Distance to the site's neighbours and change in volume per atom in indium-doped crystals

This entry lists 8 indium-doped crystals together with their distance to the site's neighbours and change in volume per atom, which I obtained from PBE calculations in VASP 6.6.1.

```
crystal     crystal structure                                                               defect  mean distance to neighbours (Å)  change in volume (%)
MgZnO2                   Cmmm  In-doped, +1.6% biaxial strain in the (001) plane, cell of 32 atoms                            2.126                  1.66
SiC                    P6_3mc                                           In-doped, cell of 48 atoms                            2.133                  2.07
Re2PbO6                  R-3m                                           In-doped, cell of 27 atoms                            2.150                  1.60
Zn3Si2GeN6               P31m                                           In-doped, cell of 36 atoms                            2.163                  2.61
Si7Ge2C3                   Cm                                           In-doped, cell of 36 atoms                            2.514                  0.98
SiGe                     P3m1                                           In-doped, cell of 32 atoms                            2.569                  1.98
WSi2                   I4/mmm                                           In-doped, cell of 27 atoms                            2.720                  2.56
PbS                 rock salt                                           In-doped, cell of 32 atoms                            2.935                 -0.87
```

The distance to the site's neighbours and the change in volume per atom appear unrelated here. Of all entries, In-doped PbS comes out with the largest distance to the site's neighbours (2.935 Å), while In-doped MgZnO2 has the smallest (2.126 Å).